## The mean nearest-neighbour distance and formation energy of crystals of three elements from calculation

Below are the mean nearest-neighbour distance and formation energy of 13 crystals of three elements, obtained from PBE+D3 calculations in CP2K. The column of mean atomic mass is fixed by the composition and does not depend on the calculations.

```
crystal,mean nearest-neighbour distance (Å),mean atomic mass (u),formation energy (eV/atom)
Rb2SnI6 (Fm-3m),3.2051,116.8,-1.2490
NaAgBr2 (R-3m),2.9236,72.7,-1.1445
MgZn2Se3 (Immm),2.6679,65.3,-0.6980
LaGa3Cu (I-4m2),2.6670,82.3,-0.5547
SrCd2S3 (Cmmm),2.6387,68.1,-0.9542
InAgCl4 (C2/m),2.5761,60.7,-1.0144
GaInP2 (Pmc2_1),2.4221,61.6,-0.3400
Cu2SeBr (R3m),2.3638,71.5,-0.2295
AuHg3O2 (Pmma),2.2080,138.5,-0.1158
AlBP2 (P3m1),2.0860,24.9,-0.2928
GaIn3O6 (R3),2.0722,51.0,-1.6099
Ga2InN3 (Cmc2_1),1.9952,49.4,-0.3315
KBrO3 (R3m),1.9600,33.4,-0.6866
```

Ordered by mean atomic mass, the crystals fall roughly into the same order of mean nearest-neighbour distance. The trend does not hold for AuHg3O2 relative to MgZn2Se3. The mean atomic mass is higher for AuHg3O2 (138.5 u) than for MgZn2Se3 (65.3 u), while the mean nearest-neighbour distance is smaller for AuHg3O2 (2.2080 Å) than for MgZn2Se3 (2.6679 Å). No crystal in the table exceeds Rb2SnI6 in mean nearest-neighbour distance, at 3.2051 Å, and none falls below KBrO3, at 1.9600 Å.